Table of net spin moment per atom and work function for films with (110) faces

Listed here are the net spin moment per atom and work function of 13 films with (110) faces, each value calculated with LDA in CP2K. For the structures I relied on a prior relaxation with PBEsol.

```
crystal         crystal structure                    film  net moment per atom (μB)  work function (eV)
Zn2NiO3(110)                    –  9 Å, Ni at the surface                       0.3               5.728
FeNi3B2(110)                 Fmm2                   5.4 Å                       0.5               4.821
MnGa(110)                  P4/mmm                  15.1 Å                       1.4               4.751
MnCdCoSi(110)                P4mm                   7.8 Å                       0.8               4.650
MnZn(110)               CsCl type                   4.2 Å                       1.7               4.559
AlFe2Co(110)                    –  8 Å, Al at the surface                       1.6               4.554
MnNi2Ge(110)              Heusler                   6.1 Å                       1.1               4.524
Mn2CdSi(110)               P4/mmm                   3.9 Å                       1.6               4.437
MnNi2Sb(110)              Heusler                   4.2 Å                       1.2               4.380
Mn2CoNi(110)               P4/mmm                   6.1 Å                       2.1               4.375
MnFe2Co(110)                 P4mm                   3.9 Å                       2.7               4.157
Zn2FeO3(110)                    –  9 Å, Fe at the surface                       0.7               4.030
Ti8V4C3O3(110)                  –   7 Å, V at the surface                       0.4               3.654
```

There is no clear tendency linking the net spin moment per atom with the work function among these crystals. A mean net spin moment per atom of 0.5 μB is found for the 3 crystals that contain oxygen, against 1.5 μB for the remaining ones.